### Table of work function and density of states near the Fermi level for films with (101) faces

Here we compare 7 films with (101) faces. For each one the table gives the work function and density of states near the Fermi level. The values come from LDA calculations in CP2K. Before these calculations we relax all structures with r2SCAN.

```
crystal       crystal structure    film  work function (eV)  DOS within 0.2 eV of the Fermi level (states/eV per atom)
TiAl(101)                P4/mmm   4.6 Å               4.483                                                       1.62
Zr2Ni(101)               I4/mcm   8.0 Å               3.782                                                       1.26
Sc2Sb(101)               P4/nmm   7.3 Å               2.703                                                       1.21
YTi2S4I(101)             P4/mmm   4.1 Å               4.805                                                       0.91
TiSb2(101)               I4/mcm   6.5 Å               4.701                                                       0.75
Al2Cu(101)               I4/mcm   3.8 Å               4.640                                                       0.50
NiSi(101)                P4/mmm  10.1 Å               4.876                                                       0.42
```

The density of states near the Fermi level ranges from 0.42 states/eV per atom for NiSi(101) to 1.62 states/eV per atom for TiAl(101). Crystals with a larger work function mostly have a lower density of states near the Fermi level. An exception is TiAl(101) against Sc2Sb(101). Its work function is larger (4.483 eV against 2.703 eV), yet its density of states near the Fermi level is higher (1.62 states/eV per atom against 1.21 states/eV per atom). Compare YTi2S4I(101) with NiSi(101). The work function is almost equal (4.805 eV and 4.876 eV). The density of states near the Fermi level is not (0.91 states/eV per atom and 0.42 states/eV per atom).